Data on crystals that contain germanium: band gap and effective electron mass

The band gap and effective electron mass of the 10 crystals that contain germanium in the following table are calculated values, obtained with optB88-vdW as implemented in CP2K 2026.2. Each structure entered these calculations after a prior relaxation with r2SCAN. Unlike the other columns, the mean atomic mass is derived from the formula rather than calculated. Some of the crystals considered here exist only on paper, and calculations of this kind cannot tell whether all of them can be made.

```
crystal,mean atomic mass (u),band gap (eV),electron mass (mₑ)
Sc2GeS4 (I-4m2),41.5,0.59,0.48
Si7Ge3 (I-4m2),41.4,0.62,0.27
K6Au2Si3Ge5 (Pm),67.2,0.64,0.81
K6Au2Si5Ge3 (Pm),61.7,0.80,0.71
K3AuSi3Ge (Pmn2_1),58.9,0.83,0.66
GeSnO4 (P-42_1m),42.6,1.18,0.20
Ge2SiN4 (Cc),32.8,2.75,0.31
Si4GeSnN8 (Pm),29.7,3.02,0.43
ScGaSiGeO7 (P1),29.8,3.99,0.46
GeC3O8 (C2),19.7,4.45,0.89
```

The band gap and the mean atomic mass tend to move in opposite directions: where the band gap is larger, the mean atomic mass is mostly lower. The tendency does not hold for every pair. K6Au2Si5Ge3 has the larger band gap (0.80 eV against 0.59 eV for Sc2GeS4), yet its mean atomic mass of 61.7 u is higher than that of Sc2GeS4, at 41.5 u. The 3 crystals that contain oxygen have a mean band gap of 3.21 eV, while the remaining ones average 1.32 eV.